# Films that contain nickel: computed surface energy and density of states near the Fermi level

The table lists 12 films that contain nickel. For each, the surface energy and density of states near the Fermi level come from PBE calculations run in FLEUR.

| crystal | crystal structure | film | surface energy (J/m²) | DOS within 0.2 eV of the Fermi level (states/eV per atom) |
|---|---|---|---|---|
| NiB(001) | Cmcm | 10.4 Å | 2.5 | 0.32 |
| FeNi(110) | P4/mmm | 5.3 Å | 2.4 | 1.00 |
| LiAl2Ni(110) | Heusler | 8.3 Å | 1.2 | 0.39 |
| CoNiAs2(11-20) | P-3m1 | 7.2 Å | 1.0 | 0.61 |
| ZnNi(110) | P4/mmm | 9.6 Å | 1.6 | 0.46 |
| NiAs(10-10) | NiAs type | 12.6 Å | 0.8 | 0.63 |
| Ni2AuSn(110) | Heusler | 6.6 Å | 1.0 | 0.76 |
| Al2NiRu(110) | P4/mmm | 4.2 Å | 2.0 | 0.73 |
| NiS(10-10) | NiAs type | 9.0 Å | 0.4 | 0.76 |
| TiAl2Ni(100) | I4/mmm | 4.3 Å | 1.4 | 1.13 |
| NiRu(101) | P4/mmm | 10.6 Å | 2.0 | 1.52 |
| ZrNi(001) | Cmcm | 6.1 Å | 1.9 | 1.10 |

For this set, the density of states near the Fermi level and the surface energy appear unrelated. The surface energy ranges from 0.4 J/m² for NiS(10-10) to 2.5 J/m² for NiB(001).